This table covers 10 crystals that contain zirconium. Its columns show the Poisson's ratio, formation energy, bulk modulus and shear modulus. Each value is the result of a calculation with PET-OMat-S+D3(BJ), done in UPET 0.3.1.

```
crystal                Poisson's ratio  formation energy (eV/atom)  bulk modulus (GPa)  shear modulus (GPa)
Zr2SeS3 (P3m1)                   0.222                       −1.59               40.28                 27.4
ZrTiSe2S2 (P3m1)                 0.225                       −1.36               40.27                 27.2
ZrVSnS6 (P3m1)                   0.242                       −0.99               39.51                 24.6
ZrSn3S8 (P2/m)                   0.255                       −0.80               38.54                 22.6
ZrPt3S8 (P-3m1)                  0.272                       −0.69               46.00                 24.7
ZrSn3Se5S3 (Pm)                  0.279                       −0.67               35.06                 18.2
Cs4ZrHfBr12 (R-3m)               0.314                       −1.98               13.81                  5.9
ZrPtSi (half-Heusler)            0.319                       −1.02              159.58                 65.6
ZrPtGe (half-Heusler)            0.334                       −1.00              165.85                 61.8
ZrPt2S6 (P-31m)                  0.336                       −0.76               44.40                 16.4
```

At the top for bulk modulus stands ZrPtGe, with 165.85 GPa. At the bottom stands Cs4ZrHfBr12, with 13.81 GPa. Sort the crystals by shear modulus, and the bulk modulus mostly climbs along with it. The tendency does not hold for ZrVSnS6 and ZrPt2S6. With 24.6 GPa against 16.4 GPa, ZrVSnS6 has the higher shear modulus, but with 39.51 GPa against 44.40 GPa, its bulk modulus is lower. 7 crystals in the table contain sulfur. Their mean bulk modulus is 40.58 GPa. For the rest, it is 113.08 GPa.